The following table collects the calculated maximum zone-centre phonon frequency without LO shift, minimum optical phonon frequency and density of 7 crystals of space group P6_3/mmc. The calculations were carried out in Quantum ESPRESSO 7.5 at the rev-vdW-DF2 level.

| crystal | max. phonon at Γ, no LO shift (cm⁻¹) | min. optical phonon at Γ (cm⁻¹) | density (g/cm³) |
|---|---|---|---|
| SiC | 1001.51 | 33.59 | 2.288 |
| GeC | 844.39 | 25.87 | 4.350 |
| SnC | 703.83 | −46.72 | 5.232 |
| HfS2 | 373.98 | 19.35 | 6.043 |
| CrSe2 | 395.63 | 25.07 | 6.159 |
| WS2 | 430.00 | 26.07 | 7.628 |
| WTe2 | 237.75 | 22.64 | 9.477 |

A higher maximum zone-centre phonon frequency without LO shift goes, as a rule, with a lower density. A counterexample is provided by WS2 and HfS2. The maximum zone-centre phonon frequency without LO shift is 430.00 cm⁻¹ for WS2 and 373.98 cm⁻¹ for HfS2, so that of WS2 is higher. The density is 7.628 g/cm³ for WS2 and 6.043 g/cm³ for HfS2, so that of WS2 is higher. The density ranges from 2.288 g/cm³ for SiC to 9.477 g/cm³ for WTe2. The series SiC 2.288 g/cm³, GeC 4.350 g/cm³, SnC 5.232 g/cm³ differs in one element only, taken from successive periods of the same group. The density increases monotonically along it. Negative values among the phonon frequencies in the table stand for imaginary frequencies, and these mark the structure as unstable in its present form.